For 11 crystals that contain chromium, we calculated the bulk modulus, shear modulus and volume per atom with MACE-MPA-0, using MACE 0.3.16. The results are collected in the table below.

| crystal | bulk modulus (GPa) | shear modulus (GPa) | volume per atom (Å³) |
|---|---|---|---|
| TaNb4CrN6 (P3m1) | 321.5 | 98.6 | 10.6 |
| TiCrN2 (P4/nmm) | 198.8 | 96.3 | 9.1 |
| Ti3V5Cr16 (P-43m) | 186.0 | 67.2 | 13.0 |
| Cr6CdGe (Pm-3) | 182.8 | 67.6 | 12.9 |
| Ti4Cr4CN7 (Amm2) | 176.5 | 87.8 | 8.9 |
| CrN (rock salt) | 145.4 | 37.5 | 8.7 |
| CrInH2O4 (Pm) | 134.8 | 78.0 | 9.2 |
| CrCoAsP (P3m1) | 115.0 | 54.8 | 13.3 |
| CrAlFeSb (P2_1) | 91.5 | 36.9 | 15.2 |
| Cr4InAuSe8 (F-43m) | 65.3 | 18.0 | 22.6 |
| LiCrAsCl (P3m1) | 40.6 | 18.5 | 18.3 |

TaNb4CrN6 has the highest bulk modulus in the table, at 321.5 GPa, and LiCrAsCl has the lowest bulk modulus, at 40.6 GPa. Broadly, where the bulk modulus is higher, the shear modulus is higher too.

Ti3V5Cr16 and Ti4Cr4CN7 run against this pattern. Ti3V5Cr16 has the higher bulk modulus (186.0 GPa vs. 176.5 GPa), and still its shear modulus, 67.2 GPa, is lower than the 87.8 GPa found for Ti4Cr4CN7. The mean bulk modulus is 210.6 GPa among the 4 entries that contain nitrogen and 116.6 GPa among those that do not.